Crystals that contain phosphorus: minimum direct gap, effective hole mass and effective electron mass

For this report, 14 crystals that contain phosphorus were studied. Their minimum direct gap, effective hole mass and effective electron mass, as calculated with PBE in FLEUR, are shown in the table. Before these calculations, the crystal structures were relaxed with PBEsol, which is another method. Unlike the other columns, the mean atomic mass was not calculated in the runs but simply worked out from the formula.

```
crystal      structure  minimum direct gap (eV)  hole mass (mₑ)  mean atomic mass (u)  electron mass (mₑ)
InP           wurtzite                    0.751           0.162                    73                 0.1
MgZnPI            P3m1                    0.905           0.535                    62                 0.2
GaInP2           P-4m2                    0.995           0.171                    62                 0.1
Al3Sb2P          I-4m2                    0.853           0.215                    59                 0.2
YGaP2             P3m1                    1.172           1.311                    55                 0.1
AlGaInP3          P3m1                    1.160           0.248                    51                 0.1
GaP           wurtzite                    1.395           0.266                    50                 0.2
Mg6As3P           R-3m                    0.807           0.491                    40                 0.1
GaBP2             P3m1                    1.025           0.325                    36                 0.3
BP            wurtzite                    2.748           0.366                    21                 0.3
LiMgP     half-Heusler                    2.530           0.392                    21                 0.3
AlB2PN2          I-4m2                    1.203           0.383                    18                 0.3
Li3P          P6_3/mmc                    2.114           0.659                    13                 0.3
Li3P            P6/mmm                    1.568           0.674                    13                 0.4
```

The minimum direct gap ranges from 0.751 eV for InP up to 2.748 eV for BP. As a rough trend, the minimum direct gap is smaller for crystals whose mean atomic mass is higher. GaInP2 departs from this tendency: its mean atomic mass is higher than that of Mg6As3P (62 u against 40 u), yet its minimum direct gap is larger (0.995 eV against 0.807 eV). Another case that does not fit is the comparison of BP with Li3P (P6/mmm). Here BP reaches a higher mean atomic mass of 21 u, compared with 13 u for Li3P (P6/mmm), and yet its minimum direct gap of 2.748 eV is larger than the 1.568 eV of Li3P (P6/mmm). A mean minimum direct gap of 2.071 eV is found for the 3 crystals that contain lithium, while the other crystals have a mean of 1.183 eV.